# A table of volume per atom and effective electron mass for crystals of space group R-3m

We used Quantum ESPRESSO 7.5 with PBEsol to calculate the volume per atom and effective electron mass of 10 crystals of space group R-3m. The table shows what came out.

```
crystal	volume per atom (Å³)	electron mass (mₑ)
NaN3	14.6	1.47
ZnCN2	10.5	0.69
Cs2CdPbF6	19.9	0.54
Zr3Sn3N8	13.4	0.52
Li5BrCl4	16.9	0.45
AlBN2	6.8	0.44
Li4NCl	12.3	0.42
Sc3InN4	11.5	0.42
AuIrSe2	21.9	0.28
MgZnO2	9.5	0.27
```

In this table we could not see any clear relation between the volume per atom and the effective electron mass. NaN3 comes out with the largest effective electron mass in the table, 1.47 mₑ, while MgZnO2 has the smallest, 0.27 mₑ.